## Mean nearest-neighbour distance, formation energy and band gap for a set of crystals of space group Pm-3m that contain fluorine

The table covers 8 crystals of space group Pm-3m that contain fluorine. Their mean nearest-neighbour distance, formation energy and band gap were not measured but calculated, using PBE as implemented in GPAW. Mean atomic masses were taken from the formulas, not from the calculations.

| crystal | mean nearest-neighbour distance (Å) | formation energy (eV/atom) | band gap (eV) | mean atomic mass (u) |
|---|---|---|---|---|
| Na4Br3F | 2.912 | -1.803 | 4.180 | 44 |
| RbNa3F4 | 2.557 | -2.550 | 4.706 | 29 |
| Hg3NF3 | 2.433 | -0.533 | 0.000 | 96 |
| Ca3NF3 | 2.406 | -2.804 | 2.164 | 27 |
| Ca3MgF8 | 2.281 | -3.738 | 6.376 | 25 |
| CaMg3F8 | 2.210 | -3.456 | 6.104 | 22 |
| Mg3NF3 | 2.122 | -2.531 | 3.665 | 21 |
| Be3NF3 | 1.839 | -2.015 | 6.511 | 14 |

Na4Br3F came out with the largest mean nearest-neighbour distance (2.912 Å), while Be3NF3 had the smallest (1.839 Å). In most pairs of crystals, the one with the larger mean nearest-neighbour distance also had the higher mean atomic mass. An example that did not follow was Na4Br3F against Hg3NF3. The mean nearest-neighbour distance was 2.912 Å for Na4Br3F and 2.433 Å for Hg3NF3, yet the mean atomic mass of Na4Br3F (44 u) was lower than that of Hg3NF3 (96 u). Hg3NF3 and Ca3NF3 showed that a similar mean nearest-neighbour distance (2.433 Å against 2.406 Å) need not mean a similar mean atomic mass: they had 96 u and 27 u.